### Results for crystals of space group Fm-3m: Grüneisen parameter, elastic constant C11, minimum direct gap and transverse speed of sound

Using Quantum ESPRESSO 7.5 with PBEsol, we computed Grüneisen parameter, elastic constant C11, minimum direct gap and transverse speed of sound for 9 crystals of space group Fm-3m. The values follow.

```
crystal	Grüneisen parameter at 300 K	C11 (GPa)	minimum direct gap (eV)	transverse speed of sound (km/s)
Ba2RuH6	1.4	84	2.04	2.05
Cs2NaScF6	1.6	62	7.08	2.18
Sr2RuH6	1.4	107	2.21	2.75
Li3Sb	1.5	49	2.45	2.83
Sr2FeH6	1.3	114	1.26	2.97
Ca2RuH6	1.4	130	2.38	3.57
Ba2NbAlO6	1.8	272	3.07	3.99
Sr2VAlO6	1.8	314	1.39	4.73
Mg2FeH6	1.6	171	1.81	4.73
```

The series Ca2RuH6 3.57 km/s, Sr2RuH6 2.75 km/s, Ba2RuH6 2.05 km/s shows a transverse speed of sound that falls at every step down the group. Where the elastic constant C11 is higher, the transverse speed of sound is usually higher too. One case against the tendency is Ba2RuH6 versus Li3Sb: elastic constant C11 84 GPa against 49 GPa, but transverse speed of sound 2.05 km/s against 2.83 km/s, so the transverse speed of sound of Ba2RuH6 is lower.